### Crystals of space group R-3m that contain germanium: minimum optical phonon frequency, mean nearest-neighbour distance, Debye temperature and formation energy

The table below lists the minimum optical phonon frequency, mean nearest-neighbour distance, Debye temperature and formation energy of 11 crystals of space group R-3m that contain germanium. All values were calculated with MACE-MPA-0 in MACE.

| crystal | min. optical phonon at Γ (cm⁻¹) | mean nearest-neighbour distance (Å) | elastic Debye temperature (K) | formation energy (eV/atom) |
|---|---|---|---|---|
| Zr2Hf2GeO10 | -121.67 | 2.14 | 506.03 | -3.08 |
| Co3Ge2Se2 | -93.98 | 2.40 | 345.97 | -0.06 |
| GeSnS2 | -56.00 | 2.79 | 276.79 | -0.29 |
| Ge3Sn3As8 | -36.34 | 2.60 | 159.04 | 0.14 |
| Ge4SnSe5 | -31.08 | 2.85 | 262.15 | -0.26 |
| Ir4SiGe | 86.36 | 2.45 | 303.25 | -0.28 |
| Mn2CdFe4Ge | 88.63 | 2.43 | 309.81 | 0.17 |
| TaVGe2 | 115.13 | 2.52 | 313.82 | 0.05 |
| Ge5SnN8 | 124.89 | 1.97 | 661.85 | 0.07 |
| TiTaGe2 | 133.14 | 2.57 | 334.86 | -0.25 |
| SiGe5N8 | 158.16 | 1.92 | 788.35 | -0.16 |

The Debye temperature spans from 159.04 K for Ge3Sn3As8 to 788.35 K for SiGe5N8. As a rule, where the mean nearest-neighbour distance is larger, the Debye temperature is lower. The tendency does not hold for TiTaGe2 compared with Ir4SiGe. With 2.57 Å its mean nearest-neighbour distance is larger than the 2.45 Å of Ir4SiGe, while its Debye temperature of 334.86 K is higher than 303.25 K. In the phonon table, negative frequencies stand for imaginary ones. An imaginary frequency means that the structure is not stable in this form.